This entry gives the calculated band gap and ionisation energy for 9 films that contain sulfur, obtained with LDA in Quantum ESPRESSO.

```
crystal,crystal structure,film,band gap (eV),ionisation energy (eV)
Mg4Se3S(11-20),R3m,6.2 Å,2.61,6.15
Zn3SeS2(010),Cc,17.2 Å,2.03,6.02
Mg2CdHg2Te3S2(010),Cm,4.4 Å,2.00,5.86
MgZn2S3(010),Cc,11.5 Å,2.58,6.22
Pb5SeS4(110),I4/mmm,11.8 Å,0.88,4.57
PdPtSe2S2(010),P2_1/c,5.6 Å,0.24,5.38
La2S3(010),Pnma,8.2 Å,1.55,5.11
MgZn3CdS5(11-20),R3m,7.7 Å,2.41,6.34
AlInS3(10-10),P6_3/mmc,10.2 Å,0.93,5.95
```

The table shows a tendency for the ionisation energy to be higher when the band gap is larger. Mg4Se3S(11-20) runs against this trend. Its band gap is larger than that of MgZn3CdS5(11-20) (2.61 eV against 2.41 eV), yet its ionisation energy is lower (6.15 eV against 6.34 eV). MgZn3CdS5(11-20) shows the highest ionisation energy in the table, at 6.34 eV, while Pb5SeS4(110) shows the lowest ionisation energy, at 4.57 eV.